Table of crystals that contain oxygen with their effective electron mass and volume per atom

The table lists the effective electron mass and volume per atom of 14 crystals that contain oxygen, calculated with vdW-DF-cx in SIESTA 5.4.2.

| crystal | electron mass (mₑ) | volume per atom (Å³) |
|---|---|---|
| AlInO3 (I4/mcm) | 0.2 | 10.09 |
| LaAl2BiO6 (P4/nbm) | 0.6 | 10.89 |
| LaAl2BiO6 (P4_2/mcm) | 0.5 | 10.89 |
| ZrHf3O8 (I-42m) | 0.9 | 11.09 |
| La3Si2N3O4 (Immm) | 0.5 | 11.84 |
| GaIn3O6 (R3) | 0.1 | 12.19 |
| BaSrTi2O6 (Amm2) | 0.6 | 12.35 |
| Sc2HfGeO7 (Cm) | 1.6 | 13.49 |
| WO3 (Cmcm) | 0.3 | 14.09 |
| NbBiO4 (Cmmm) | 0.5 | 14.36 |
| Si2SnO6 (C222) | 0.8 | 16.12 |
| GeO2 (P6_222) | 0.7 | 16.37 |
| MgSnO2 (P4mm) | 0.5 | 17.48 |
| HfWO5 (I4mm) | 0.4 | 19.20 |

The smallest effective electron mass belongs to GaIn3O6 (0.1 mₑ), the largest effective electron mass to Sc2HfGeO7 (1.6 mₑ). Across the table, the volume per atom and the effective electron mass vary without any evident connection. The mean effective electron mass is 1.0 mₑ among the 3 crystals that contain hafnium, compared with 0.5 mₑ among the others.